This brief covers 8 crystals of four elements. Their densities of states near the Fermi level, as listed in the table, were calculated with HSEsol in the unnamed plane-wave code. All calculations start from geometries previously relaxed with PBEsol. The mean atomic mass requires no calculation beyond the formula and is given for reference.

```
crystal    structure  DOS within 0.2 eV of the Fermi level (states/eV per atom)  mean atomic mass (u)
TiTaSiC3        Imm2                                                      0.192                    49
TiTaVC3         Imm2                                                      0.282                    53
TiTaNbC3        Imm2                                                      0.249                    60
CaCoNiGe2      I-4m2                                                      0.361                    61
TiTaNbN3        Amm2                                                      0.359                    61
TaNbVN3         Amm2                                                      0.046                    61
TaNbRuN3        Amm2                                                      0.267                    69
TiTaWC3         Imm2                                                      0.279                    75
```

In terms of density of states near the Fermi level, CaCoNiGe2 (0.361 states/eV per atom) and TaNbVN3 (0.046 states/eV per atom) mark the two ends of the range. The mean atomic mass and the density of states near the Fermi level of these crystals do not appear to be related in any systematic way.